## Calculated values of bulk modulus, shear modulus and maximum zone-centre phonon frequency without LO shift for crystals of space group Cm that contain platinum

Using MACE with MACE-MPA-0, I obtained the bulk modulus, shear modulus and maximum zone-centre phonon frequency without LO shift of 16 crystals of space group Cm that contain platinum, listed in the table below.

| crystal | bulk modulus (GPa) | shear modulus (GPa) | max. phonon at Γ, no LO shift (cm⁻¹) |
|---|---|---|---|
| Ce2CdPt2Pb | 63.59 | 22.18 | 128.0 |
| NiPtRu2 | 260.26 | 128.34 | 198.4 |
| CoPd2Pt | 189.72 | 72.65 | 209.3 |
| TiNi2Pt2Mo | 230.86 | 87.11 | 230.6 |
| Fe2Ni2Pt | 186.55 | 67.67 | 231.4 |
| Pt4Se3S5 | 55.80 | 22.68 | 325.3 |
| La2Al6AuPt | 87.01 | 46.13 | 333.6 |
| Al5CoPt | 118.43 | 40.23 | 360.2 |
| Al3Cu4AgPt2 | 115.26 | 39.76 | 370.6 |
| Pt8Si7Ge | 187.36 | 63.15 | 370.7 |
| Ni7PtSi8 | 165.17 | 70.74 | 383.2 |
| PtIr7SiGe7 | 171.97 | 70.16 | 383.9 |
| Co2NiPt5Si8 | 188.00 | 79.40 | 399.5 |
| Co2Pt5RuSi8 | 189.94 | 77.94 | 403.8 |
| Co2Pt5IrSi8 | 197.88 | 82.27 | 408.8 |
| FePtB | 198.15 | 36.09 | 566.5 |

In this table I see no clear relation between the maximum zone-centre phonon frequency without LO shift and the bulk modulus. FePtB has the highest maximum zone-centre phonon frequency without LO shift in the table, at 566.5 cm⁻¹, while the lowest maximum zone-centre phonon frequency without LO shift, 128.0 cm⁻¹, belongs to Ce2CdPt2Pb. Separating the 6 crystals that contain silicon from the rest gives mean maximum zone-centre phonon frequencies without LO shift of 391.6 cm⁻¹ and 295.4 cm⁻¹, respectively.